**Effective electron mass and minimum direct gap across crystals that contain oxygen**

We calculate the effective electron mass and minimum direct gap of 9 crystals that contain oxygen with PBE+U, using SIESTA, and collect the results below. These calculations use structures previously relaxed with r2SCAN. Unlike the other columns, the mean atomic mass follows from the formula rather than from the calculations.

\begin{tabular}{lrrrr}
\hline
crystal & structure & electron mass (mₑ) & minimum direct gap (eV) & mean atomic mass (u) \\
\hline
SrTiAl2O6 & I-42m & 1.49 & 1.9 & 28.54 \\
SrHfAl2O6 & I-42m & 1.15 & 3.3 & 41.61 \\
Ba2SrTi3O9 & Cmmm & 0.66 & 2.4 & 43.32 \\
SnSiO4 & P-3m1 & 0.46 & 1.7 & 35.13 \\
GaInCu2O4 & P2/m & 0.41 & 0.8 & 46.95 \\
Mg2SiSnO6 & R3 & 0.38 & 3.7 & 29.14 \\
SrAl2SnO6 & I-42m & 0.32 & 1.0 & 35.63 \\
KScSn2O6 & Pmm2 & 0.30 & 1.7 & 41.75 \\
HfPbO3 & cubic perovskite & 0.27 & 2.5 & 86.74 \\
\hline
\end{tabular}

Mg2SiSnO6 has the largest minimum direct gap in the table, at 3.7 eV, and GaInCu2O4 the smallest, at 0.8 eV. The mean atomic mass gives no useful indication of the minimum direct gap here. SrHfAl2O6 and KScSn2O6 share almost the same mean atomic mass (41.61 u, 41.75 u) and still differ clearly in minimum direct gap (3.3 eV, 1.7 eV).